Below, 10 crystals of three elements are listed together with their Debye temperature and band gap, which were obtained from r2SCAN+D3(BJ) calculations in VASP 6.6.1.

```
crystal,structure,elastic Debye temperature (K),band gap (eV)
Rb2GeF6,P-3m1,272.40,7.100
K2GeF6,P-3m1,329.96,7.098
Mg4Te3Se,Pmm2,209.88,2.649
Ga3As2P,Imm2,382.22,1.473
Cd2SeS,P-4m2,194.40,1.254
Cd4Te3Se,Pmm2,163.51,1.021
InAlSb2,P3m1,241.52,0.926
AlIn3N4,P-43m,451.81,0.896
Si2GeC,I-42d,701.93,0.726
Sb2TeSe2,C2/m,195.61,0.192
```

The values show no evident connection between the Debye temperature and the band gap. The mean Debye temperature is 190.85 K for the 4 crystals that contain selenium and 396.64 K for all others.